With BLYP in SIESTA 5.4.2, the net spin moments per atom were calculated for 10 crystals that contain platinum. The table collects the results. For the crystal structures, a prior relaxation with PBE was used. No calculation is needed for the mean atomic mass, which follows from the formula alone.

| crystal | structure | net moment per atom (μB) | mean atomic mass (u) |
|---|---|---|---|
| FeCo3Ni3Pt | P4mm | 1.3 | 75 |
| Al2CoPt | P4/mmm | 0.2 | 77 |
| Ni5Pt | Cmmm | 0.6 | 81 |
| Fe9PdPt2 | P4/mmm | 2.1 | 83 |
| Fe4Pt | R-3m | 2.3 | 84 |
| Fe2CoPt | R3m | 1.9 | 91 |
| Co2Pt2SiGe | Pm | 0.2 | 101 |
| Co2NiPdPt2 | C2/m | 0.9 | 112 |
| MnPtSb | half-Heusler | 1.3 | 124 |
| MnFePt6 | P4/mmm | 1.1 | 160 |

A mean net spin moment per atom of 1.7 μB is found for the 5 crystals that contain iron, and one of 0.6 μB for all others. Between mean atomic mass and net spin moment per atom there is no evident trend across the listed crystals.